# Films with (111) faces, calculated electron affinity, minimum direct gap and ionisation energy

For 9 films with (111) faces, the electron affinity, minimum direct gap and ionisation energy were calculated with PBE using SIESTA 5.4.2. The results are given below.

| crystal | crystal structure | film | electron affinity (eV) | minimum direct gap (eV) | ionisation energy (eV) |
|---|---|---|---|---|---|
| Na2Li8O5(111) | – | 13 Å, Na at the surface | 0.360 | 0.605 | 0.97 |
| Na2O(111) | antifluorite | 19.2 Å | 1.015 | 1.739 | 2.75 |
| Mg2Sn(111) | antifluorite | 3.9 Å | 3.110 | 0.569 | 3.35 |
| C(111) | diamond | 4.1 Å, H-capped | 0.305 | 3.906 | 4.21 |
| Ge3H(111) | – | 10 Å, H-capped, H at the surface | 3.564 | 0.691 | 4.25 |
| Si(111) | diamond | 6.3 Å, H-capped | 3.502 | 1.909 | 4.97 |
| PbF2(111) | fluorite | 13.8 Å | 2.397 | 4.269 | 6.59 |
| CaF2(111) | fluorite | 6.2 Å | 0.646 | 7.245 | 7.64 |
| CdF2(111) | fluorite | 12.7 Å | 4.967 | 3.375 | 8.02 |

At 8.02 eV, the ionisation energy of CdF2(111) is the highest in the set. That of Na2Li8O5(111), 0.97 eV, is the lowest. The minimum direct gap and the ionisation energy generally rise together across the table. The tendency does not hold for C(111) and Si(111). The minimum direct gap of C(111) is larger, 3.906 eV against 1.909 eV, but its ionisation energy, 4.21 eV, is lower than that of Si(111), 4.97 eV.